# Table of longitudinal speed of sound, maximum zone-centre phonon frequency without LO shift and elastic constant C33 for crystals of space group P4/mmm

Each row is one of 7 crystals of space group P4/mmm. The columns hold longitudinal speed of sound, maximum zone-centre phonon frequency without LO shift and elastic constant C33. The values come from EAM calculations run in LAMMPS.

| crystal | longitudinal speed of sound (km/s) | max. phonon at Γ, no LO shift (cm⁻¹) | C33 (GPa) |
|---|---|---|---|
| NiCu2Ag | 3.95 | 236 | 121.9 |
| TiAg3 | 4.01 | 224 | 117.5 |
| TiAgPt2 | 4.10 | 252 | 225.5 |
| CoPt | 4.46 | 245 | 261.9 |
| FeCu | 4.50 | 267 | 145.8 |
| Fe3Pd2Pt | 4.63 | 242 | 204.0 |
| Al5Ag3 | 4.95 | 268 | 123.0 |

The longitudinal speed of sound ranges from 3.95 km/s for NiCu2Ag to 4.95 km/s for Al5Ag3. The maximum zone-centre phonon frequencies without LO shift mostly follow the longitudinal speeds of sound. A crystal with a higher longitudinal speed of sound usually has a higher maximum zone-centre phonon frequency without LO shift. Compare Fe3Pd2Pt with TiAgPt2. The longitudinal speed of sound of Fe3Pd2Pt, 4.63 km/s, is higher than the 4.10 km/s of TiAgPt2. The maximum zone-centre phonon frequency without LO shift of Fe3Pd2Pt, 242 cm⁻¹, is lower than the 252 cm⁻¹ of TiAgPt2. This goes against the tendency.